**Mean nearest-neighbour distance, density, minimum direct gap and elastic constant C13 calculated for crystals of space group P4/mmm**

Calculated values of mean nearest-neighbour distance, density, minimum direct gap and elastic constant C13 are given below for 15 crystals of space group P4/mmm. All were obtained with PBEsol using the unnamed plane-wave code.

| crystal | mean nearest-neighbour distance (Å) | density (g/cm³) | minimum direct gap (eV) | C13 (GPa) |
|---|---|---|---|---|
| NaLaSn2O6 | 2.17 | 6.2 | 2.2 | 98 |
| MgZn3O4 | 2.12 | 6.1 | 2.6 | 139 |
| Ba2ScNbO6 | 2.16 | 6.1 | 0.7 | 81 |
| ZrSF2 | 2.17 | 3.2 | 1.3 | 14 |
| Ca3HgO4 | 2.35 | 5.8 | 1.0 | 76 |
| Sr6SiSN2 | 2.71 | 4.0 | 0.2 | 21 |
| Mg5ZnO6 | 2.10 | 4.2 | 3.7 | 101 |
| HfSF2 | 2.15 | 5.0 | 1.6 | 14 |
| BaYSe2F | 2.67 | 5.1 | 1.7 | 17 |
| Mg2HfTiO6 | 2.10 | 5.1 | 1.2 | 90 |
| CaZrAl2O6 | 1.97 | 4.8 | 2.4 | 113 |
| Sr3MgO4 | 2.30 | 4.7 | 3.0 | 50 |
| Ba3Hf2SnO9 | 2.24 | 8.0 | 2.9 | 85 |
| Ba2TaGaO6 | 2.13 | 7.9 | 1.7 | 100 |
| Ti2GeSnO6 | 2.08 | 5.5 | 1.4 | 125 |

Where the mean nearest-neighbour distance is larger, the elastic constant C13 is, as a rule, lower. This tendency is not followed by Ca3HgO4 and HfSF2. Although Ca3HgO4 has the larger mean nearest-neighbour distance (2.35 Å against 2.15 Å), its elastic constant C13 is higher (76 GPa against 14 GPa).

A further exception is given by Sr6SiSN2 and ZrSF2. The mean nearest-neighbour distance of Sr6SiSN2 (2.71 Å) is larger than that of ZrSF2 (2.17 Å), yet the elastic constant C13 of Sr6SiSN2 (21 GPa) is higher than that of ZrSF2 (14 GPa). The mean elastic constant C13 amounts to 96 GPa among the 11 crystals that contain oxygen and to 16 GPa among the rest.